## Volume per atom, density and band gap of crystals that contain tin

Using MS2 in VASP, we computed the volume per atom, density and band gap of 11 crystals that contain tin. The table summarizes what came out. The mean atomic mass follows from the formula, so it does not depend on the method used.

```
crystal             structure  mean atomic mass (u)  volume per atom (Å³)  density (g/cm³)  band gap (eV)
CsSnI2Br               P4/mmm                117.06                  45.0              4.3           0.26
CsSnCl3      cubic perovskite                 71.59                  34.3              3.5           0.84
GeSn2Te3                P-3m1                115.47                  29.1              6.6           0.00
Si3Ge6SnPb2              P31m                 87.76                  25.7              5.7           0.00
SnPbF4                 P4/mmm                 66.98                  16.4              6.8           3.24
SnF2                 fluorite                 52.24                  16.1              5.4           3.19
InCu6Sn                 Fm-3m                 76.85                  13.5              9.5           0.00
ScTaSn2O6              P4/mmm                 55.93                  13.2              7.0           1.50
NiCu2Sn               Heusler                 76.12                  13.1              9.6           0.00
TaAlSn2O6              P4/mmm                 54.13                  11.9              7.6           1.12
HfSi2SnO8               I-4m2                 40.11                  10.6              6.3           3.46
```

The highest density in the table belongs to NiCu2Sn, and the lowest density belongs to CsSnCl3. In most rows, a higher density is paired with a smaller volume per atom. Treat this as a tendency, not a rule. When InCu6Sn and HfSi2SnO8 are compared, the tendency is reversed: InCu6Sn has the higher density, 9.5 g/cm³ against 6.3 g/cm³, yet its volume per atom is larger, 13.5 Å³ against 10.6 Å³. Although the atoms of InCu6Sn take up more room than those of HfSi2SnO8, InCu6Sn has the higher density. Its mean atomic mass is 76.85 u, compared with 40.11 u for HfSi2SnO8, and since density is mean atomic mass over volume per atom, this difference in mass decides the comparison.